Calculated volume per atom and minimum optical phonon frequency for crystals of space group Pm-3m

In this experiment 7 crystals of space group Pm-3m were calculated with LDA in GPAW, and their volume per atom and minimum optical phonon frequency are set out below.

| crystal | volume per atom (Å³) | min. optical phonon at Γ (cm⁻¹) |
|---|---|---|
| Ta3InC | 15.57 | 119.0 |
| YAg3C | 16.30 | -51.9 |
| Sc3TlC | 17.60 | 119.9 |
| Sc3PbC | 17.70 | 129.0 |
| Lu3TlC | 20.21 | 79.8 |
| Lu3PbC | 20.23 | 90.0 |
| Y3TlC | 22.21 | 80.0 |

Whether the minimum optical phonon frequency is high or low tells little about the volume per atom of these crystals. No crystal in the table exceeds Y3TlC in volume per atom (22.21 Å³), and none falls below Ta3InC (15.57 Å³). Dividing the table by whether the crystals contain thallium gives a mean volume per atom of 20.01 Å³ for the 3 that do and 17.45 Å³ for those that do not.

Any negative phonon frequency in the table is to be read as an imaginary frequency. It indicates that the structure is unstable in this form.